Listed below are 8 crystals of four elements together with their degree of spin polarisation near the Fermi level and maximum atomic spin moment. These values were obtained from rMS-RPBEl calculations in VASP. All crystal structures had been relaxed with PBEsol before the present calculations were made. The mean atomic mass is not a calculated result. It follows directly from the chemical formula.

```
crystal    structure  degree of spin polarisation (%)  mean atomic mass (u)  max. spin moment of an atom (μB)
AlCoCuRu        P4mm                            44.33                  62.6                               1.2
MnAlNiRh        Pmmm                            21.85                  60.9                               3.7
MnAlNiAu        Pmmm                            24.19                  84.4                               3.5
FeCoNiPt        Pmmm                            17.93                  92.1                               3.0
SrMnNiAs2      I-4m2                            59.07                  70.2                               3.3
FeCoPdPt        Pmmm                            15.76                 104.1                               3.2
SrVNiAs2       I-4m2                            38.58                  69.4                               1.5
MnAlNiIr        Pmmm                            28.99                  83.2                               3.6
```

No clear relation between degree of spin polarisation near the Fermi level and maximum atomic spin moment is apparent in this table. For the 4 crystals in the table that contain manganese, the mean maximum atomic spin moment amounts to 3.5 μB. The remaining crystals average 2.2 μB.